**Minimum direct gap and effective electron mass across a set of crystals of space group P3m1**

For 9 crystals of space group P3m1, the table gives the minimum direct gap and effective electron mass obtained from revPBE calculations in GPAW 26.7.0. Relaxation of the crystal structures had been done beforehand with PBE. The mean atomic mass is not a calculated result but follows from the formula.

| crystal | mean atomic mass (u) | minimum direct gap (eV) | electron mass (mₑ) |
|---|---|---|---|
| LaY2ScO6 | 45.77 | 3.76 | 1.36 |
| KLiSO | 23.52 | 0.84 | 0.89 |
| Cd3Sn3Se5S | 93.36 | 1.04 | 0.82 |
| CdPbSeS | 107.66 | 1.28 | 0.29 |
| Pb6TeSe5 | 147.14 | 0.93 | 0.23 |
| Mg3Zn2CdS6 | 42.37 | 2.03 | 0.21 |
| Mg6TeSe5 | 55.69 | 1.75 | 0.20 |
| Mg3Zn2CdSe6 | 65.83 | 1.34 | 0.14 |
| Zn2Cd2SeS3 | 66.34 | 1.20 | 0.13 |

The largest effective electron mass in the table belongs to LaY2ScO6 (1.36 mₑ), the smallest to Zn2Cd2SeS3 (0.13 mₑ). Across this set, the mean atomic mass does not follow the effective electron mass in any clear way. Of the entries, 6 contain selenium, and their mean effective electron mass is 0.30 mₑ, compared with 0.82 mₑ for the remaining crystals.